**The density of states near the Fermi level and maximum atomic spin moment of point defects in crystals that contain cobalt**

This table contains the density of states near the Fermi level and maximum atomic spin moment of 11 point defects in crystals that contain cobalt. All values were obtained from calculations with r2SCAN in VASP.

```
crystal  crystal structure                                            defect  DOS within 0.4 eV of the Fermi level (states/eV per atom)  max. spin moment of an atom (μB)
MnGaCo2            Heusler                        Pb-doped, cell of 32 atoms                                                       0.80                               3.2
Co3Si             P6_3/mmc                        Mn-doped, cell of 24 atoms                                                       0.90                               3.1
Co7Rh3                P3m1                                          14.3% Fe                                                       0.96                               2.9
Co4SiGe             Pmc2_1               Co-on-Si antisite, cell of 24 atoms                                                       0.72                               2.1
Co                     fcc       middle pair of Pb dopants, cell of 27 atoms                                                       0.80                               2.0
Co2Ir                P-3m1  25% Ni, −0.8% biaxial strain in the (0001) plane                                                       0.93                               1.9
Th2Co17               R-3m                      Th vacancy, cell of 37 atoms                                                       0.94                               1.9
CoMo15               Pm-3m        Mo vacancy (site 2 of 4), cell of 31 atoms                                                       0.74                               1.8
TaCoW2               F-43m                      Ta vacancy, cell of 31 atoms                                                       0.61                               1.6
TaCo2          cubic Laves                        Mo-doped, cell of 24 atoms                                                       1.05                               1.5
TiCo             CsCl type          far pair of Fe dopants, cell of 32 atoms                                                       0.58                               1.4
```

Within this table, the maximum atomic spin moment and the density of states near the Fermi level show no clear relation to each other.